Calculated density, formation energy and mean nearest-neighbour distance of crystals that contain potassium

Unnamed-code calculations with r2SCAN provided the density, formation energy and mean nearest-neighbour distance of the 9 crystals that contain potassium in the table. Values of the mean atomic mass were not calculated but follow from the composition stated in the formula.

| crystal | structure | mean atomic mass (u) | density (g/cm³) | formation energy (eV/atom) | mean nearest-neighbour distance (Å) |
|---|---|---|---|---|---|
| KLaHf2O6 | P4/mmm | 63.10 | 7.6 | −3.543 | 2.21 |
| CsK3F4 | Pm-3m | 40.77 | 3.2 | −2.853 | 2.78 |
| CsKNb2O6 | P4/mmm | 45.38 | 5.6 | −2.615 | 2.19 |
| KLaHf2S6 | P4/mmm | 72.73 | 5.0 | −1.878 | 2.66 |
| K2Ag2SiGeO6 | C2 | 40.89 | 4.7 | −1.675 | 1.94 |
| K2PdCl4 | P4/mmm | 46.63 | 2.6 | −1.624 | 2.58 |
| KLaHf2Se6 | P4/mmm | 100.88 | 6.0 | −1.582 | 2.79 |
| K2ZnCdBi2 | P-6m2 | 112.32 | 5.2 | −0.371 | 3.13 |
| RbKBa3Sr3 | Pm | 99.93 | 2.5 | 0.122 | 4.42 |

The largest and smallest values of the mean nearest-neighbour distance are those of RbKBa3Sr3 (4.42 Å) and K2Ag2SiGeO6 (1.94 Å). In general, the mean nearest-neighbour distance is larger where the mean atomic mass is higher. Although KLaHf2O6 has a higher mean atomic mass than CsK3F4 (63.10 u and 40.77 u), its mean nearest-neighbour distance of 2.21 Å is smaller than the 2.78 Å of CsK3F4.